# Crystals that contain cobalt compared by density and mean nearest-neighbour distance

Calculated values only: density and mean nearest-neighbour distance of 9 crystals that contain cobalt, obtained with VASP at the PBEsol level.

```
crystal	density (g/cm³)	mean nearest-neighbour distance (Å)
La2ZrCoO6 (P4/mmm)	6.9	2.0829
Fe7CoB4 (Cmm2)	8.0	2.1111
CoNiPd2Si4 (P4mm)	7.3	2.3631
CoPdPt6Si8 (Pm)	11.3	2.3834
Co4Ni5Pd (P4/m)	9.6	2.4046
Fe3Co (R-3m)	8.6	2.4230
TaCo6Mo (P-6m2)	11.6	2.4512
AlCo3Cu4 (P3m1)	8.3	2.4841
CoNiPt2 (P4/mmm)	16.3	2.6119
```

Between La2ZrCoO6 (6.9 g/cm³) and CoNiPt2 (16.3 g/cm³) lies the whole spread of density in this table. Broadly, where the density is higher, the mean nearest-neighbour distance is larger too. CoPdPt6Si8 and AlCo3Cu4 go against this: CoPdPt6Si8 has the higher density (11.3 g/cm³ against 8.3 g/cm³), yet its mean nearest-neighbour distance is smaller, 2.3834 Å against 2.4841 Å.